# Calculated mean nearest-neighbour distance and effective electron mass for crystals of two elements

Listed here are 12 crystals of two elements together with their mean nearest-neighbour distance and effective electron mass. The values come from GFN1-xTB calculations run in tblite 0.8.0. The mean atomic mass in the table follows from the chemical formula alone.

| crystal | structure | mean nearest-neighbour distance (Å) | electron mass (mₑ) | mean atomic mass (u) |
|---|---|---|---|---|
| CuBr | rock salt | 2.7107 | 0.23 | 72 |
| CuI | zinc blende | 2.6814 | 0.16 | 95 |
| CuBr | zinc blende | 2.5153 | 0.32 | 72 |
| SiGe | Cm | 2.4449 | 0.33 | 50 |
| Si7Ge3 | R3m | 2.4359 | 0.37 | 41 |
| Si7Ge3 | Cm | 2.4331 | 0.33 | 41 |
| GeC | R3m | 2.0034 | 0.35 | 42 |
| SiC | P6_3/mmc | 1.8343 | 0.65 | 20 |
| GeC | R-3m | 1.7960 | 0.15 | 42 |
| Si3C5 | P-43m | 1.7451 | 0.62 | 18 |
| SiC3 | Imm2 | 1.6414 | 0.74 | 16 |
| BN | P6_3/mmc | 1.4462 | 0.71 | 12 |

The effective electron mass ranges from 0.15 mₑ for GeC (R-3m) to 0.74 mₑ for SiC3. Crystals with a higher mean atomic mass tend to have a smaller effective electron mass.

Compare CuBr (zinc blende) with GeC (R-3m): the mean atomic mass is 72 u for CuBr (zinc blende) and 42 u for GeC (R-3m), so CuBr (zinc blende) has the higher mean atomic mass. Its effective electron mass, however, is larger, 0.32 mₑ against 0.15 mₑ. Taking only the 3 crystals that contain copper, the effective electron mass averages 0.24 mₑ. The remaining crystals average 0.47 mₑ.